Crystals of space group P4/nmm: calculated density and volume per atom

This screening covered 8 crystals of space group P4/nmm. Their density and volume per atom were computed with SG4 in VASP and are collected in the table. Unlike the other columns, the mean atomic mass comes from the formula alone, not from the calculations.

| crystal | density (g/cm³) | mean atomic mass (u) | volume per atom (Å³) |
|---|---|---|---|
| AgAu | 14.994 | 152.4 | 16.88 |
| ZnAu | 13.911 | 131.2 | 15.66 |
| AgPd | 11.479 | 107.1 | 15.50 |
| AlAu | 11.364 | 112.0 | 16.36 |
| In2SeS | 6.158 | 85.2 | 22.97 |
| BaGaGeF | 5.809 | 74.7 | 21.35 |
| BaAlGeF | 4.970 | 64.0 | 21.38 |
| BaScGeF | 4.644 | 68.5 | 24.49 |

There is a general trend for the density to fall as the volume per atom rises, although it does not hold for every crystal. The rule does not hold for every pair. Although AgAu has the larger volume per atom (16.88 Å³, compared with 15.50 Å³ for AgPd), its density of 14.994 g/cm³ is higher than the 11.479 g/cm³ of AgPd.

AgAu is denser than AgPd even though its atoms take up more room. The reason is the mean atomic mass: 152.4 u for AgAu against 107.1 u for AgPd. Averaged over the 3 crystals that contain germanium, the volume per atom is 22.41 Å³. For the remaining crystals the mean is 17.47 Å³. BaScGeF has the largest volume per atom in the set, at 24.49 Å³, while the smallest volume per atom belongs to AgPd, at 15.50 Å³.